Exercise: formation energy and net spin moment per atom for a set of crystals that contain iron

The table below listed the formation energy and net spin moment per atom of 9 crystals that contain iron, all calculated with PBE in VASP.

```json
[
  {"crystal": "TiTaFe4", "structure": "P3m1", "formation energy (eV/atom)": -0.248, "net moment per atom (μB)": 0.00},
  {"crystal": "Ta11Nb2Cr6Fe7", "structure": "R-3m", "formation energy (eV/atom)": -0.113, "net moment per atom (μB)": 0.34},
  {"crystal": "MnFeCo2Ni2Pt2", "structure": "P4mm", "formation energy (eV/atom)": -0.115, "net moment per atom (μB)": 1.39},
  {"crystal": "Lu6InFe2", "structure": "Immm", "formation energy (eV/atom)": -0.201, "net moment per atom (μB)": 0.17},
  {"crystal": "Mn2FeSi12", "structure": "P-1", "formation energy (eV/atom)": -0.025, "net moment per atom (μB)": 0.12},
  {"crystal": "Ca5Fe2As6", "structure": "Pbam", "formation energy (eV/atom)": -0.773, "net moment per atom (μB)": 0.00},
  {"crystal": "V3Fe2Ge3C", "structure": "P6_3/mcm", "formation energy (eV/atom)": -0.309, "net moment per atom (μB)": 0.00},
  {"crystal": "Zn4FeCu", "structure": "P6/mmm", "formation energy (eV/atom)": 0.060, "net moment per atom (μB)": 0.38},
  {"crystal": "Lu2Fe4Si3Sn", "structure": "Pma2", "formation energy (eV/atom)": -0.485, "net moment per atom (μB)": 0.00}
]
```

Crystals with a higher formation energy mostly had a larger net spin moment per atom as well, though the tendency was not strict. For Mn2FeSi12 compared with MnFeCo2Ni2Pt2, the tendency was reversed. The formation energy was −0.025 eV/atom against −0.115 eV/atom, while the net spin moment per atom was 0.12 μB against 1.39 μB, so Mn2FeSi12 had the higher formation energy and still the smaller net spin moment per atom. The crystals Ta11Nb2Cr6Fe7 and MnFeCo2Ni2Pt2 had nearly the same formation energy, −0.113 eV/atom and −0.115 eV/atom, but clearly different net spin moments per atom, 0.34 μB and 1.39 μB.